## A comparison of point defects in crystals that contain gallium by density of states near the Fermi level and maximum atomic spin moment

For this report I calculated the density of states near the Fermi level and maximum atomic spin moment of 11 point defects in crystals that contain gallium with PBE, using GPAW, and the results are collected in the table.

```
crystal     crystal structure                                              defect  DOS within 0.4 eV of the Fermi level (states/eV per atom)  max. spin moment of an atom (μB)
YGa5Co                 P4/mmm  Co-on-Ga antisite (12-fold site), cell of 28 atoms                                                       0.42                               1.2
Ga2FeSe4                P-42m                        Ga vacancy, cell of 27 atoms                                                       0.41                               3.2
MnGa2S4                     –                   Cu-doped, sheet, cell of 28 atoms                                                       0.29                               3.7
GaCo                CsCl type                          Ge-doped, cell of 32 atoms                                                       0.60                               0.3
GaRu3                P6_3/mmc                          Al-doped, cell of 24 atoms                                                       1.31                               0.2
V3Ga                    Pm-3n                                              25% Hg                                                       1.33                               0.0
LiGa4Ru                P4/mmm                          Mn-doped, cell of 24 atoms                                                       0.37                               2.1
Ga4FeAgSe8                 C2                          Bi-doped, cell of 28 atoms                                                       0.32                               3.2
MnGaCo2               Heusler                 Mn-on-Ga antisite, cell of 32 atoms                                                       0.64                               2.8
MnGaGe                 P4/nmm                                              25% Ti                                                       0.44                               2.4
MnGa4                   Im-3m                   Ga interstitial, cell of 31 atoms                                                       0.40                               1.6
```

As far as I can see, the density of states near the Fermi level tends to be lower where the maximum atomic spin moment is larger, with some exceptions. For the Mn-on-Ga antisite in MnGaCo2 and the Co-on-Ga antisite in YGa5Co, the relation is reversed. The maximum atomic spin moment of the Mn-on-Ga antisite in MnGaCo2 is larger (2.8 μB against 1.2 μB), but its density of states near the Fermi level is higher (0.64 states/eV per atom against 0.42 states/eV per atom).

The maximum atomic spin moment ranges from 0.0 μB for V3Ga with 25% Hg to 3.7 μB for Cu-doped MnGa2S4. If I only take the 4 crystals that contain manganese, the mean maximum atomic spin moment is 2.6 μB. The other crystals give a mean of 1.5 μB.